# Table of density and lattice parameter a for crystals of the CsCl type

We computed the density and lattice parameter a of 7 crystals of the CsCl type with BLYP+D4 in VASP 6.6.1. The values are listed below. The mean atomic mass in the table is not a result of the calculations. It follows directly from the chemical formula.

<table>
<tr><th>crystal</th><th>density (g/cm³)</th><th>a (Å)</th><th>mean atomic mass (u)</th></tr>
<tr><td>CuPd</td><td>10.39</td><td>3.01</td><td>85.0</td></tr>
<tr><td>InPd</td><td>10.16</td><td>3.31</td><td>110.6</td></tr>
<tr><td>BiS</td><td>8.59</td><td>3.60</td><td>120.5</td></tr>
<tr><td>TlBr</td><td>6.64</td><td>4.14</td><td>142.1</td></tr>
<tr><td>AlNi</td><td>6.12</td><td>2.85</td><td>42.8</td></tr>
<tr><td>AlFe</td><td>5.99</td><td>2.84</td><td>41.4</td></tr>
<tr><td>MgB</td><td>2.50</td><td>2.86</td><td>17.6</td></tr>
</table>

- Looking down the table, one sees that the lattice parameter a mostly follows the mean atomic mass: crystals with a higher mean atomic mass usually have a larger lattice parameter a.
- The trend does not hold for AlNi and MgB. Although AlNi has the higher mean atomic mass of the two (42.8 u against 17.6 u), its lattice parameter a is smaller than that of MgB (2.85 Å against 2.86 Å).
- The lattice parameter a ranges from 2.84 Å for AlFe to 4.14 Å for TlBr.